### Table: volumes per atom of crystals with the rock-salt structure

The table lists the volumes per atom of 12 crystals with the rock-salt structure, calculated with PBE+SOC in VASP 6.6.1. The mean atomic mass is computed from the formula and is not an output of the calculations.

```
crystal  volume per atom (Å³)  mean atomic mass (u)
HfC                      12.5                  95.3
GaP                      17.2                  50.3
NiSb                     18.3                  90.2
NbAs                     18.4                  83.9
CdSe                     23.7                  95.7
CaSe                     26.5                  59.5
RbH                      27.6                  43.2
CdTe                     28.8                 120.0
HgTe                     29.0                 164.1
BaS                      33.6                  84.7
PbTe                     35.4                 167.4
KBr                      37.6                  59.5
```

The data give no clear connection between mean atomic mass and volume per atom. Splitting the table, the 3 crystals that contain tellurium give a mean volume per atom of 31.1 Å³ and the others a mean of 23.9 Å³.